# Density and lattice parameter c across a set of crystals of the NiAs type that contain antimony

For 8 crystals of the NiAs type that contain antimony, we calculated the density and lattice parameter c with SevenNet-0, running SevenNet. Here is what came out.

```
crystal  density (g/cm³)  c (Å)
PtSb              12.340  5.493
PdSb               8.981  5.617
NiSb               8.540  5.127
FeSb               8.440  4.957
MnSb               7.236  5.602
CrSb               7.023  5.818
SbS                5.588  7.777
AlSb               5.162  6.737
```

Where the density is higher, the lattice parameter c is usually smaller. A case that breaks the pattern is PtSb next to FeSb. Its density is higher, 12.340 g/cm³ compared with 8.440 g/cm³, and still its lattice parameter c is larger, 5.493 Å compared with 4.957 Å. The series NiSb 8.540 g/cm³, PdSb 8.981 g/cm³, PtSb 12.340 g/cm³ changes one element down a group, and the density goes up every time.